Computed band gaps for crystals of space group P3m1

For 17 crystals of space group P3m1, the table gives the band gaps as obtained from HSE06@PBE calculations carried out with GPAW. Before these calculations, the structures were relaxed with a different method, PBEsol. The mean atomic mass in the table is not a result of the calculations but follows directly from the chemical formula.

```
crystal     mean atomic mass (u)  band gap (eV)
AlInB2N4                    27.4           2.07
InB2N3                      29.7           1.64
Si3SnC4                     31.4           1.95
MgZnGe2O4                   37.4           1.81
CaZnCd2O4                   49.3           1.77
Be2HgS3                     52.5           2.16
AlGaIn2P4                   56.3           1.71
Zn2SnS3                     57.6           1.09
Al2SbAs                     62.7           0.95
Zn3CdTeS3                   66.5           1.03
BeCd3Se2S2                  71.0           1.81
Zn4TeSe2S                   72.4           1.27
Al5InSb6                    81.7           1.19
SrZnCdAs2                   83.1           0.78
Sr2SbCl                     83.1           1.77
HfHgCO                     101.8           0.96
Sn2PbTe2Se                 129.8           0.19
```

Of the crystals listed, Be2HgS3 has the largest band gap, 2.16 eV, and Sn2PbTe2Se the smallest, 0.19 eV. Crystals with a larger band gap tend to have a lower mean atomic mass, although the trend is not without exceptions. Sr2SbCl and Zn2SnS3 go against this trend. Sr2SbCl has the larger band gap of the two (1.77 eV against 1.09 eV), yet its mean atomic mass, 83.1 u, is higher than that of Zn2SnS3, 57.6 u. Whether each of these crystals can be made is a question these calculations do not answer, and some of them exist only on paper.